### Computed gap between filled and empty levels and maximum shift of a host atom for a set of point defects in crystals that contain sulfur

Calculated values of the gap between filled and empty levels and maximum shift of a host atom are presented for 9 point defects in crystals that contain sulfur. The calculations were carried out with VASP 6.6.1 at the PBEsol level.

| crystal | crystal structure | defect | gap between filled and empty levels (eV) | max. shift of a host atom (Å) |
|---|---|---|---|---|
| Zn3SeS2 | P3m1 | S interstitial, cell of 25 atoms | 1.117 | 1.386 |
| Cd2SeS | R3m | S-on-Se antisite (site 2 of 2), cell of 32 atoms | 0.582 | 0.090 |
| Zn3Cd2S5 | R3m | Cd interstitial, cell of 31 atoms | 0.536 | 0.182 |
| Zn2Pb6Se5S3 | Pm | Se-on-S antisite (next to 3 Zn), cell of 32 atoms | 0.517 | 0.102 |
| ZnHgS2 | P3m1 | Hg-on-Zn antisite, cell of 36 atoms | 0.326 | 0.191 |
| Pb3SeS2 | P-3m1 | O interstitial, cell of 37 atoms | 0.127 | 0.466 |
| Y2Se2S | P-6m2 | Y vacancy (6-fold site), −1% biaxial strain in the (0001) plane, cell of 34 atoms | 0.000 | 0.601 |
| Cu3TeS3Cl | R3m | Cl vacancy, cell of 31 atoms | 0.000 | 0.335 |
| Zn6SeS5 | P3m1 | Zn vacancy (site 6 of 6), cell of 35 atoms | 0.000 | 0.111 |

Comparison of the maximum shift of a host atom with the gap between filled and empty levels reveals no consistent trend across these crystals. The largest maximum shift of a host atom in the table belongs to the S interstitial in Zn3SeS2 (1.386 Å), and the smallest to the S-on-Se antisite in Cd2SeS (0.090 Å).